We consider 7 point defects in crystals that contain arsenic. Their maximum atomic spin moment and outward shift of the neighbours, given in the table, are results of LDA calculations carried out in VASP 6.6.1.

| crystal | crystal structure | defect | max. spin moment of an atom (μB) | mean outward shift of neighbours (Å) |
|---|---|---|---|---|
| KFe2As2 | I4/mmm | As vacancy, cell of 24 atoms | 1.66 | -0.2 |
| Al3In2As3P2 | R3m | Al vacancy (next to 1 As and 3 P), cell of 29 atoms | 0.12 | -0.1 |
| Al2AsP | P3m1 | Al vacancy (next to 1 As and 3 P), cell of 31 atoms | 0.12 | 0.0 |
| EuCuAs | P6_3/mmc | As vacancy, cell of 23 atoms | 6.55 | 0.0 |
| Al4SbAs2P | R3m | As-on-Al antisite (next to 1 As and 3 Sb), cell of 32 atoms | 0.01 | 0.1 |
| AlBAs2 | R3m | As vacancy (next to 1 B), cell of 27 atoms | 0.21 | 0.2 |
| LiAsO3 | R-3 | As vacancy, cell of 39 atoms | 0.54 | 0.2 |

No clear tendency links the outward shift of the neighbours with the maximum atomic spin moment in this set of crystals.